# Survey of formation energy, volume per atom and band gap across crystals that contain oxygen

Calculations with PBE in the unnamed plane-wave code provided the formation energy, volume per atom and band gap of 10 crystals that contain oxygen, which are presented in the following table.

```
crystal     structure  formation energy (eV/atom)  volume per atom (Å³)  band gap (eV)
ZnGa2PbO6       P-6m2                      -1.027                 12.50          0.000
ZrWO4              Pc                      -2.452                 11.25          0.000
Ba3Ru2SnO9       Cmmm                      -1.865                 13.67          0.000
MgCoO2         Pmn2_1                      -1.606                 12.06          0.377
MoTeO6           Cmmm                      -1.288                 15.03          0.737
HfTiInCuO6         R3                      -2.268                 12.14          1.106
MgZnO2             Cm                      -2.025                 12.25          1.879
HfTi3O8          Immm                      -3.103                 11.20          1.990
ScAlIn2O6       P-6m2                      -2.340                 12.23          2.064
KLiNbSbO6          R3                      -1.985                 12.33          2.421
```

The data suggest a general tendency: where the volume per atom is larger, the formation energy is usually higher too. One departure from the trend concerns MgZnO2 and MgCoO2. With 12.25 Å³ against 12.06 Å³, MgZnO2 has the larger volume per atom, but its formation energy (-2.025 eV/atom) is lower than that of MgCoO2 (-1.606 eV/atom). With a volume per atom of 15.03 Å³, MoTeO6 stands at the top of the set. HfTi3O8 stands at the bottom, with 11.20 Å³.